For 6 nickel vacancies, outward shift of the neighbours, defect formation energy and gap between filled and empty levels were computed with the unnamed code at the r2SCAN level and are collected below.

| crystal | crystal structure | defect | mean outward shift of neighbours (Å) | defect formation energy (eV) | gap between filled and empty levels (eV) |
|---|---|---|---|---|---|
| Na2NiO2 | Immm | Ni vacancy, cell of 34 atoms | 0.28 | 3.26 | 0.000 |
| MnNiHO3 | Cmc2_1 | Ni vacancy, cell of 23 atoms | 0.10 | 2.52 | 0.000 |
| NiWO4 | P2/c | Ni vacancy, cell of 23 atoms | 0.12 | 4.82 | 0.000 |
| HfNiGe | half-Heusler | Ni vacancy, cell of 23 atoms | −0.06 | 1.69 | 0.235 |
| Zr3Ni3Sb4 | I-43d | Ni vacancy, cell of 39 atoms | −0.05 | 1.20 | 0.263 |
| ZrHf2Ni4Sb4 | I-42m | Ni vacancy, cell of 32 atoms | −0.03 | 1.34 | 0.558 |

Crystals with a higher defect formation energy tend to have a smaller gap between filled and empty levels. Compared with the Ni vacancy in Zr3Ni3Sb4, the Ni vacancy in ZrHf2Ni4Sb4 has a higher defect formation energy (1.34 eV versus 1.20 eV) and yet a larger gap between filled and empty levels (0.558 eV versus 0.263 eV). Crystals that contain oxygen (3 in total) have a mean defect formation energy of 3.53 eV, against 1.41 eV for the others. With 4.82 eV, the defect formation energy of the Ni vacancy in NiWO4 is the highest in the set. At the other end, the Ni vacancy in Zr3Ni3Sb4 has 1.20 eV.

Here the defects carry no charge, and their energies assume atoms are exchanged with the pure elements.